All entries in the table below, the density of states near the Fermi level and density of 10 crystals that contain zinc, are results of calculations with PBEsol performed in Quantum ESPRESSO.

```
crystal   structure  DOS within 0.2 eV of the Fermi level (states/eV per atom)  density (g/cm³)
Zn2PF         P-6m2                                                       0.10             4.56
NaZnSb       P4/nmm                                                       0.10             4.93
ZnSnS2       P4/mmm                                                       0.22             5.21
BaZn2P2      I4/mmm                                                       0.05             5.38
Mg2ZnTe3      P-3m1                                                       0.26             5.55
LiZn2Ni     Heusler                                                       0.38             6.81
TiZnCu2     Heusler                                                       0.41             7.77
ZnCo2Sn      P4/mmm                                                       0.66             9.68
CaHfZnIr      F-43m                                                       0.55            10.81
ZnAu5           R32                                                       0.28            17.61
```

There is a general tendency for the density of states near the Fermi level to be higher where the density is higher. A counterexample is provided by ZnAu5 and TiZnCu2. With a density of 17.61 g/cm³, ZnAu5 lies above TiZnCu2 at 7.77 g/cm³, but its density of states near the Fermi level, at 0.28 states/eV per atom, is lower than the 0.41 states/eV per atom found for TiZnCu2. Of the crystals in the table, ZnCo2Sn has the highest density of states near the Fermi level, at 0.66 states/eV per atom, and BaZn2P2 the lowest, at 0.05 states/eV per atom.